For 6 crystals of space group I4/mmm, the band gap and effective electron mass were calculated with mBJ, using VASP 6.6.1, and are listed below. Before these calculations, all structures had been relaxed with r2SCAN. The mean atomic mass requires no calculation. It is fixed by the formula.

| crystal | mean atomic mass (u) | band gap (eV) | electron mass (mₑ) |
|---|---|---|---|
| Ba2SrSn4PbO12 | 61.8 | 2.503 | 0.259 |
| KNaLa2Sn4O12 | 50.3 | 2.981 | 0.273 |
| SiPb2O4 | 72.4 | 2.429 | 0.373 |
| Na2HgSe2 | 80.9 | 2.230 | 0.426 |
| Na2HgS2 | 62.1 | 2.878 | 0.551 |
| Na2HgO2 | 55.7 | 3.083 | 0.782 |

Of all entries, Na2HgO2 has the largest band gap (3.083 eV) and Na2HgSe2 the smallest band gap (2.230 eV). Crystals with a higher mean atomic mass tend to have a smaller band gap. Na2HgS2 and Ba2SrSn4PbO12 depart from this tendency. The mean atomic mass of Na2HgS2 is higher (62.1 u against 61.8 u), but its band gap is larger (2.878 eV against 2.503 eV).